This table contains formation energy and mean nearest-neighbour distance of 8 crystals that contain tellurium. The values come from PBEsol calculations run in VASP.

```
crystal               formation energy (eV/atom)  mean nearest-neighbour distance (Å)
Bi2P2Te3 (R-3m)                             0.12                                2.876
MgHgTe2 (P6_3mc)                           -0.47                                2.797
BaAuTeF (P4/nmm)                           -1.90                                2.743
YTeO (Cmce)                                -2.34                                2.458
Zn4Te2SeS (Cm)                             -0.52                                2.458
Ni6SiTe2 (I4mm)                            -0.33                                2.447
Ga6Cu2AsP3Te4 (Fmm2)                       -0.28                                2.439
MoTe2O9 (Cmmm)                             -1.24                                1.900
```

No clear relation between formation energy and mean nearest-neighbour distance is seen in this table. The highest formation energy in the table belongs to Bi2P2Te3 (0.12 eV/atom), the lowest to YTeO (-2.34 eV/atom).